The following table gives 7 crystals of space group P-6m2 together with their formation energy, density and mean nearest-neighbour distance, as obtained from SevenNet-l3i5 calculations run in SevenNet. The mean atomic mass was not obtained from the calculations but simply worked out from each formula.

| crystal | formation energy (eV/atom) | density (g/cm³) | mean atomic mass (u) | mean nearest-neighbour distance (Å) |
|---|---|---|---|---|
| Cu7Au | -0.0001 | 10.479 | 80 | 2.5757 |
| HfCrN2 | -0.7958 | 10.257 | 65 | 2.1607 |
| HfNbAlC | -0.6264 | 8.139 | 78 | 2.4015 |
| InFe2Sb | 0.0369 | 7.896 | 87 | 2.6197 |
| Lu2ZrS2N2 | -1.5028 | 6.968 | 76 | 2.4216 |
| Zn2PF | -0.8467 | 4.325 | 45 | 2.3440 |
| KCaCO3F | -2.4672 | 2.522 | 23 | 1.7879 |

At one end of the range is InFe2Sb, whose formation energy is highest in the table at 0.0369 eV/atom, and at the other end is KCaCO3F, whose formation energy is lowest, at -2.4672 eV/atom. As a rule, though not without exceptions, the crystals whose formation energy is higher also have a higher mean atomic mass. Not every pair follows this pattern. Compare HfCrN2 and Lu2ZrS2N2: HfCrN2 has the higher formation energy, -0.7958 eV/atom to -1.5028 eV/atom, and still its mean atomic mass, 65 u, is lower than the 76 u of Lu2ZrS2N2.